Table of lattice parameter c, band gap and volume per atom for crystals of space group Cmc2_1 that contain sulfur

The table lists lattice parameter c, band gap and volume per atom for 8 crystals of space group Cmc2_1 that contain sulfur. All values were calculated with PBE in GPAW.

```
crystal	c (Å)	band gap (eV)	volume per atom (Å³)
K3BiS4	7.88	1.22	31.129
Cs2S3	8.38	1.35	36.771
K2S3	7.54	1.25	28.214
Na2S3	6.90	1.09	21.913
K3SbS4	7.81	2.15	30.592
Li2S3	7.36	1.44	19.390
Zn3SO2	5.61	1.25	14.519
MgZnCdS2O	5.91	1.16	18.949
```

For volume per atom, the top value is 36.771 Å³, for Cs2S3. The bottom value is 14.519 Å³, for Zn3SO2. A larger volume per atom mostly goes with a larger lattice parameter c in this table. Compare Na2S3 with Li2S3. Na2S3 has the larger volume per atom (21.913 Å³ against 19.390 Å³), but its lattice parameter c is smaller (6.90 Å against 7.36 Å). Crystals that contain potassium number 3. On average their volume per atom is 29.978 Å³. For the remaining crystals it is 22.308 Å³. Down one group: Li2S3 19.390 Å³, Na2S3 21.913 Å³, K2S3 28.214 Å³. The volume per atom rises at each step. Volumes from PBE tend to be a little too large, so densities come out a little too low.